For 14 crystals of space group Pm that contain sulfur, the band gaps were calculated with r2SCAN using GPAW 26.7.0, and the results are collected in the following table. The mean atomic mass follows from the chemical formula alone and is not a result of the calculations.

```
crystal        mean atomic mass (u)  band gap (eV)
Zr3TiS2O6                      40.1           1.88
K2Y2S3O                        46.0           2.74
Mg3Zn2Cd3S8                    49.8           2.41
MgZn2HgS4                      60.5           1.70
LaLu4Sc3S12                    67.9           2.05
Mg3Cd3Te4S2                    82.1           1.29
In4TeS3                        85.4           1.37
Ba4Ge2TeSe4S3                  88.2           1.88
MgCdHg2SeS3                    89.1           0.73
Cd4TeSe2S                      95.9           0.85
Zn2Pb2Se3S                    101.8           1.19
Cd3Hg3Te4S2                   126.1           0.00
Bi4Se3SI4                     134.4           1.89
Pb4Te2SeS                     149.4           0.36
```

Among these crystals, the largest band gap belongs to K2Y2S3O (2.74 eV) and the smallest band gap to Cd3Hg3Te4S2 (0.00 eV). In most cases, a crystal with a larger band gap has a lower mean atomic mass. Against this trend, Bi4Se3SI4 has a larger band gap than Mg3Cd3Te4S2 (1.89 eV and 1.29 eV), but a mean atomic mass that is higher, 134.4 u as opposed to 82.1 u. Further, the mean atomic mass of LaLu4Sc3S12 (67.9 u) is higher than that of Zr3TiS2O6 (40.1 u), even though LaLu4Sc3S12 has the larger band gap of the two, with 2.05 eV against 1.88 eV. Taken on their own, the 6 crystals that contain tellurium give a mean band gap of 0.96 eV, against 1.82 eV for the rest.